The table below lists the densities of states near the Fermi level of 15 crystals of space group Pm that contain platinum, calculated with SCAN in VASP 6.6.1. Structural relaxation had been done earlier, with PBE. The mean atomic mass is included for comparison. It follows from the formula and was not calculated.

| crystal | mean atomic mass (u) | DOS within 0.2 eV of the Fermi level (states/eV per atom) |
|---|---|---|
| TiNiPt2Si4 | 76.1 | 0.51 |
| Ga2Cd3Pt3 | 132.7 | 0.40 |
| Ga2Hg3Pt3 | 165.8 | 0.36 |
| V2NiPtSi4 | 58.5 | 0.34 |
| Ni3PtSiGe3 | 77.1 | 0.33 |
| Ti2NiPtSi4 | 57.7 | 0.32 |
| NiPdPt2Ge4 | 105.7 | 0.30 |
| Ni3PtSi4 | 60.4 | 0.28 |
| Ni2PdPtSi4 | 66.4 | 0.26 |
| Pd2Pt2Si3Ge | 95.0 | 0.25 |
| PdPt2RuSi4 | 88.7 | 0.25 |
| NiPtRu2Si4 | 71.0 | 0.23 |
| Co2NiPtSi4 | 60.5 | 0.22 |
| NiPtIr2Si4 | 93.8 | 0.18 |
| Pt2Ir2Si3Ge | 116.4 | 0.14 |

The density of states near the Fermi level does not follow the mean atomic mass in any clear way here. TiNiPt2Si4 and Ni3PtSiGe3 differ little in mean atomic mass (76.1 u and 77.1 u) but clearly in density of states near the Fermi level (0.51 states/eV per atom and 0.33 states/eV per atom). Some of the crystals here exist only on paper, and calculations of this kind cannot show whether all of them can be made.